Results for crystals that contain oxygen: maximum atomic spin moment and volume per atom

For 14 crystals that contain oxygen, the maximum atomic spin moment and volume per atom were calculated with PBEsol using VASP. The results are tabulated below.

| crystal | max. spin moment of an atom (μB) | volume per atom (Å³) |
|---|---|---|
| LaFeO3 (P-3m1) | 3.9 | 12.8 |
| NdBi2BrO4 (P4/mmm) | 2.8 | 17.4 |
| Li2FeO4 (Cmcm) | 1.3 | 10.5 |
| CrPtO2 (R-3m) | 2.8 | 11.0 |
| SrCr7O12 (Im-3) | 3.0 | 9.8 |
| SrLaTiFeO6 (F-43m) | 0.9 | 11.1 |
| La2ScTiO6 (Pm) | 0.5 | 15.3 |
| MnCr2O4 (C2/m) | 4.2 | 10.3 |
| MnCdO2 (P3m1) | 4.3 | 14.6 |
| MgCo3O4 (P3m1) | 2.5 | 11.2 |
| ZnCu2O4 (spinel) | 0.8 | 10.2 |
| CaCr4O8 (R-3m) | 2.6 | 12.2 |
| VMnS2O2 (Pm) | 2.7 | 12.8 |
| VO2 (rutile) | 1.0 | 9.6 |

Across the table, the maximum atomic spin moment ranged from 0.5 μB for La2ScTiO6 to 4.3 μB for MnCdO2. In this set, the maximum atomic spin moment did not follow the volume per atom in any clear way. For the 3 entries that contain manganese, the mean maximum atomic spin moment came to 3.7 μB. For the others it came to 2.0 μB.